**Results for crystals that contain iridium: density of states near the Fermi level and density**

For 12 crystals that contain iridium, the density of states near the Fermi level and density were calculated with PBEsol, using VASP, and the results are collected in the table. No calculation enters the mean atomic mass, which follows from the composition given by each formula.

| crystal | structure | DOS within 0.2 eV of the Fermi level (states/eV per atom) | mean atomic mass (u) | density (g/cm³) |
|---|---|---|---|---|
| IrTe2 | C2/m | 0.20 | 149.14 | 10.5 |
| IrMo | CsCl type | 1.90 | 144.09 | 15.9 |
| Co3Ir3W2 | Amm2 | 0.70 | 140.14 | 18.0 |
| CoPtIrRu | P4mm | 1.15 | 136.83 | 17.1 |
| AlCoIr2 | P3m1 | 1.12 | 117.59 | 14.9 |
| IrRu5 | R32 | 0.82 | 116.26 | 14.4 |
| TiPd2Ir | Heusler | 0.91 | 113.23 | 12.8 |
| EuIrGe3 | I4mm | 1.09 | 112.41 | 9.7 |
| Pd3IrSi4 | Pm | 0.22 | 77.98 | 9.0 |
| Ti6AgIr | Pm-3 | 1.31 | 73.41 | 7.8 |
| SrIrO3 | cubic perovskite | 0.87 | 65.57 | 8.8 |
| Li3IrN | Pm-3m | 0.85 | 45.41 | 6.9 |

Crystals with a higher density tend to have a higher mean atomic mass as well. The density of CoPtIrRu is higher than that of IrTe2, 17.1 g/cm³ compared with 10.5 g/cm³, and still its mean atomic mass is lower: 136.83 u for CoPtIrRu, 149.14 u for IrTe2. Density is the mean atomic mass divided by the volume per atom. For IrTe2 the heavier atoms are outweighed by the larger volume, 23.6 Å³ compared with 13.3 Å³ for CoPtIrRu, so IrTe2 ends up less dense. A mean density of 16.7 g/cm³ is found for the 3 crystals that contain cobalt, compared with 10.6 g/cm³ for all others.